Single layers and their calculated electron affinity and band gap

I ran r2SCAN+D3(BJ) calculations in GPAW for 8 single layers, and the table gives the resulting electron affinity and band gap. Structural relaxation was carried out separately, with r2SCAN, prior to these calculations.

```
crystal      electron affinity (eV)  band gap (eV)
MgO                           1.648           3.54
SnO                           2.385           3.43
Al3Se2S                       3.825           2.30
InS                           4.412           2.21
InSe                          4.280           1.94
InTe                          3.787           1.87
BiSbTe2Se                     4.613           0.88
Bi2Sb2TeSe5                   4.908           0.87
```

As a rule, though not without exceptions, a larger electron affinity goes together with a smaller band gap in this table. One departure from the trend: InS has a larger electron affinity than InTe (4.412 eV versus 3.787 eV), while its band gap is larger (2.21 eV versus 1.87 eV). MgO shows the smallest electron affinity (1.648 eV), and Bi2Sb2TeSe5 the largest (4.908 eV).